Calculated maximum zone-centre phonon frequency without LO shift and volume per atom of crystals of two elements

Below are SOGGA values of maximum zone-centre phonon frequency without LO shift and volume per atom for 13 crystals of two elements, all calculated with VASP 6.6.1.

```
crystal,structure,"max. phonon at Γ, no LO shift (cm⁻¹)",volume per atom (Å³)
CoNi3,Cu3Au type,296.97,10.292
NbN,WC type,557.29,10.563
Cu2O,Pn-3m,660.42,12.517
YN,rock salt,194.88,14.217
WMo3,Fm-3m,233.00,15.353
CoSn,NiAs type,232.43,16.274
Ta3W,Fm-3m,187.14,16.992
TaNb3,Fm-3m,215.87,17.420
PdSn,NiAs type,229.05,19.514
Cd2Pt,antifluorite,146.13,20.993
In2Pt,antifluorite,143.43,21.339
ZnSe,zinc blende,213.56,22.160
PtPb2,fluorite,107.37,24.766
```

In most cases, the larger the volume per atom, the lower the maximum zone-centre phonon frequency without LO shift. Exceptions exist. One is PdSn, whose volume per atom of 19.514 Å³ is larger than the 14.217 Å³ of YN, while its maximum zone-centre phonon frequency without LO shift of 229.05 cm⁻¹ is higher than the 194.88 cm⁻¹ of YN.

Averaged over the 3 crystals that contain platinum, the maximum zone-centre phonon frequency without LO shift is 132.31 cm⁻¹, against 302.06 cm⁻¹ for the rest. The maximum zone-centre phonon frequency without LO shift is highest for Cu2O, at 660.42 cm⁻¹, and lowest for PtPb2, at 107.37 cm⁻¹.